### Table of mean nearest-neighbour distance and maximum zone-centre phonon frequency without LO shift for crystals of space group R3m

For 13 crystals of space group R3m I give here the mean nearest-neighbour distance and maximum zone-centre phonon frequency without LO shift. The values come from my own calculations with PBEsol, run in VASP 6.6.1.

| crystal | mean nearest-neighbour distance (Å) | max. phonon at Γ, no LO shift (cm⁻¹) |
|---|---|---|
| ZnPb3Te2Se2 | 2.9552 | 144.9 |
| CsSe3Cl | 2.6671 | 296.7 |
| In5Sb3AsP | 2.6836 | 289.9 |
| In2BiSb | 2.8485 | 165.6 |
| Al4GaSb2As3 | 2.5096 | 361.3 |
| RuWN | 2.1382 | 540.1 |
| CaZnSeS | 2.4445 | 303.5 |
| Hg2TeSe | 2.7000 | 160.4 |
| CsPbCl3 | 3.0268 | 139.1 |
| Zn4CdS5 | 2.3359 | 344.4 |
| Sc2AlInN4 | 2.1879 | 673.1 |
| MgPb3Te2Se2 | 3.0042 | 209.7 |
| SrZrO3 | 2.1619 | 574.4 |

No crystal here exceeds the mean nearest-neighbour distance of CsPbCl3, which is 3.0268 Å, and none falls below that of RuWN, which is 2.1382 Å. Where one crystal has a larger mean nearest-neighbour distance than another, its maximum zone-centre phonon frequency without LO shift is usually lower. Compare Sc2AlInN4 and RuWN. Although the mean nearest-neighbour distance of Sc2AlInN4 (2.1879 Å) is larger than that of RuWN (2.1382 Å), the maximum zone-centre phonon frequency without LO shift of Sc2AlInN4 (673.1 cm⁻¹) is higher than that of RuWN (540.1 cm⁻¹).